### Net spin moment per atom and degree of spin polarisation near the Fermi level of crystals that contain iron

We tabulate the net spin moment per atom and degree of spin polarisation near the Fermi level for 10 crystals that contain iron. Every entry was calculated. The method is WC, and the program is Quantum ESPRESSO. The geometry of each crystal was first relaxed with PBEsol.

```
crystal     structure  net moment per atom (μB)  degree of spin polarisation (%)
MnFeCoNi5        Pmm2                     1.306                            21.33
FeSn2          I4/mcm                     0.482                            23.46
FeCuTeSe          R3m                     0.688                            24.43
InFe2Co4Si       R-3m                     1.321                            29.11
Ti4FeCuIr2       R-3m                     0.061                            30.35
FeAg2GeTe4      I-42m                     0.426                            32.28
FePt           P4/mmm                     1.618                            37.00
Fe6NiPt        P4/mmm                     2.146                            59.28
FeAs        rock salt                     1.162                            64.42
NaFeF3           Cmcm                     0.800                           100.00
```

In this table, the net spin moment per atom and the degree of spin polarisation near the Fermi level show no clear relation. The net spin moment per atom ranges from 0.061 μB to 2.146 μB. The low end is Ti4FeCuIr2. The high end is Fe6NiPt. Some of these crystals exist only on paper. Whether all of them can be made is not shown by such calculations.